Table of entropy at 298 K, transverse speed of sound and density for crystals that contain arsenic

The table lists 8 crystals that contain arsenic. For each, it gives the entropy at 298 K, transverse speed of sound and density. All values were calculated with PBEsol in VASP.

| crystal | structure | entropy at 298 K (J/(K·mol of atoms)) | transverse speed of sound (km/s) | density (g/cm³) |
|---|---|---|---|---|
| Al2GaAs3 | P3m1 | 29.6 | 3.1 | 4.2 |
| Ba2Mg4SbAs3 | Cm | 35.8 | 2.7 | 4.3 |
| SrAs | P-62m | 40.3 | 2.4 | 4.5 |
| GaBAs2 | P-4m2 | 24.7 | 3.5 | 5.4 |
| ZnSnAs2 | I-42d | 36.8 | 2.4 | 5.5 |
| La4SbAs3 | Pm-3m | 40.3 | 2.5 | 6.3 |
| InAs | NiAs type | 44.7 | 1.9 | 6.9 |
| OsAsS | P2_1/c | 23.7 | 3.5 | 10.1 |

Compare the entropy at 298 K with the transverse speed of sound. Crystals with a higher entropy at 298 K mostly have a lower transverse speed of sound. This is a tendency, not a rule. An exception is La4SbAs3 compared with ZnSnAs2. Its entropy at 298 K is higher: 40.3 J/(K·mol of atoms) versus 36.8 J/(K·mol of atoms). Its transverse speed of sound is higher: 2.5 km/s versus 2.4 km/s.